### Calculated formation energy, lattice parameter c and electron mean free path at 300 K for crystals of space group P6_3/mmc that contain carbon

The table below lists the formation energy, lattice parameter c and electron mean free path at 300 K of 6 crystals of space group P6_3/mmc that contain carbon, calculated with r2SCAN in the unnamed plane-wave code.

```
crystal,formation energy (eV/atom),c (Å),electron mean free path at 300 K (nm)
V2GeC,-0.566,12.032,5
GaMo2C,-0.157,13.089,3
Ti2GaC,-0.888,13.364,12
Ti2AlC,-0.830,13.711,16
Ti2InC,-0.831,14.139,18
Ti3AlC2,-0.929,18.631,12
```

No crystal here exceeds Ti2InC in electron mean free path at 300 K, and none falls below GaMo2C, whose value of 3 nm compares with 18 nm for Ti2InC. Sorting the table by lattice parameter c shows the electron mean free path at 300 K changing in the same direction in most cases, if not in all. Compare Ti3AlC2 with Ti2AlC. The former has the larger lattice parameter c, 18.631 Å against 13.711 Å, but its electron mean free path at 300 K is shorter, 12 nm against 16 nm.